## Computed density, Young's modulus, mean nearest-neighbour distance and bulk modulus for crystals of two elements

We report the calculated density, Young's modulus, mean nearest-neighbour distance and bulk modulus of 10 crystals of two elements. All values come from PBE+SOC runs in the unnamed code.

```
crystal	density (g/cm³)	Young's modulus (GPa)	mean nearest-neighbour distance (Å)	bulk modulus (GPa)
CdSe (wurtzite)	5.34	39.7	2.68	44.62
TlI (rock salt)	6.16	15.6	3.55	13.85
BaCa3 (Fm-3m)	2.31	19.5	3.92	14.47
ScN (rock salt)	4.27	371.6	2.26	199.83
HfC (rock salt)	12.61	435.2	2.32	235.07
BaSr3 (Fm-3m)	2.95	14.3	4.18	10.96
HfN (rock salt)	13.61	389.1	2.27	264.74
TlCl (rock salt)	5.76	18.4	3.26	18.44
NbN (rock salt)	8.22	318.4	2.21	308.38
TlBr (rock salt)	6.14	17.0	3.38	16.41
```

In most cases, the Young's modulus is higher where the bulk modulus is higher. NbN departs from this trend: its bulk modulus of 308.38 GPa exceeds the 235.07 GPa of HfC, yet its Young's modulus of 318.4 GPa is lower than the 435.2 GPa of HfC. Along the series TlCl 18.4 GPa, TlBr 17.0 GPa, TlI 15.6 GPa, where one element moves down its group, the Young's modulus falls at each step.